# Minimum optical phonon frequency and formation energy of crystals of space group P4/mmm

For 11 crystals of space group P4/mmm we calculated the minimum optical phonon frequency and formation energy with PET-MAD-S 1.6 in UPET, and the results are gathered in the table below.

```
crystal	min. optical phonon at Γ (cm⁻¹)	formation energy (eV/atom)
RuW	125.88	0.05
TaAl4W	113.47	-0.10
NbPtRu2	110.82	-0.45
SrCaPBr	74.45	-1.70
ZnGa	66.78	0.11
Lu6ZnGeC2	57.60	-0.60
GaTlAs2	-29.03	0.11
ZnHgS2	-87.81	-0.32
Sn6TeSe2S3	-122.44	-0.36
Li2SnPbI6	-163.53	-0.74
CdPbH4	-567.21	0.47
```

CdPbH4 shows the highest formation energy in this set, 0.47 eV/atom, and SrCaPBr the lowest, −1.70 eV/atom. Knowing the minimum optical phonon frequency of a crystal here does not tell you much about its formation energy, since the two are not related in any obvious way.

Imaginary phonon frequencies appear in the table as negative numbers, and wherever one of them turns up, the structure is not stable in this form.